For each of 12 crystals of space group P3m1, the following table gives the Young's modulus and elastic constant C13 as calculated with PET-OMat-S in UPET.

| crystal | Young's modulus (GPa) | C13 (GPa) |
|---|---|---|
| Ti4WCN4 | 380 | 111 |
| Hg6TeSeS4 | 39 | 29 |
| CdGeBiN | 32 | 30 |
| NbCrN2 | 108 | 161 |
| Ca2PH | 23 | 12 |
| Ge3TeSeS | 48 | 25 |
| TaSi2Ge2C | 66 | 70 |
| Zn3Cd5SeS7 | 55 | 37 |
| AlIn5Sb3As3 | 53 | 25 |
| Zn3SeS2 | 81 | 35 |
| In2Ni2Pd | 85 | 63 |
| Y2AlInN4 | 92 | 92 |

Among these crystals, NbCrN2 has the highest elastic constant C13, 161 GPa, and Ca2PH the lowest elastic constant C13, 12 GPa. In most cases, a higher Young's modulus goes together with a higher elastic constant C13. One deviation concerns AlIn5Sb3As3 and CdGeBiN, where the Young's modulus is higher for AlIn5Sb3As3 (53 GPa, compared with 32 GPa for CdGeBiN) but the elastic constant C13 of AlIn5Sb3As3 (25 GPa) is lower than that of CdGeBiN (30 GPa).